## The band gaps of crystals that contain magnesium as calculated

The table below lists the band gaps of 11 crystals that contain magnesium, as I calculated them with HSE06@PBE in GPAW. All calculations start from structures that I relaxed earlier with PBE. No calculation was needed for the mean atomic mass, since the formula fixes it. Calculations of this kind do not show whether all of these crystals can be made, and some of them exist only on paper.

| crystal | band gap (eV) | mean atomic mass (u) |
|---|---|---|
| MgHgTeSe (R3m) | 0.89 | 107.87 |
| MgZn2CdTe3Se (Pm) | 1.62 | 91.16 |
| KMgSb (P4/nmm) | 1.86 | 61.72 |
| Cs2Mg3SeN2 (P6/mmm) | 0.90 | 55.71 |
| Mg2Zn2SeS3 (Amm2) | 3.10 | 44.32 |
| Ca2MgMoO6 (I4/m) | 4.17 | 29.64 |
| MgGeO3 (R-3) | 5.36 | 28.99 |
| MgS (P3m1) | 4.36 | 28.18 |
| Mg2ZnO3 (Cmc2_1) | 4.16 | 27.00 |
| MgO (P6_3/mmc) | 4.87 | 20.15 |
| LiMgN (half-Heusler) | 3.46 | 15.08 |

I find that a higher mean atomic mass usually goes with a smaller band gap here. One deviation concerns MgGeO3 and LiMgN: with 28.99 u against 15.08 u, MgGeO3 has the higher mean atomic mass, yet its band gap, 5.36 eV, is larger than the 3.46 eV of LiMgN.

Separating out the 4 crystals that contain selenium gives a mean band gap of 1.63 eV for them and 4.03 eV for the rest. Of the crystals listed, MgGeO3 has the largest band gap (5.36 eV) and MgHgTeSe the smallest band gap (0.89 eV).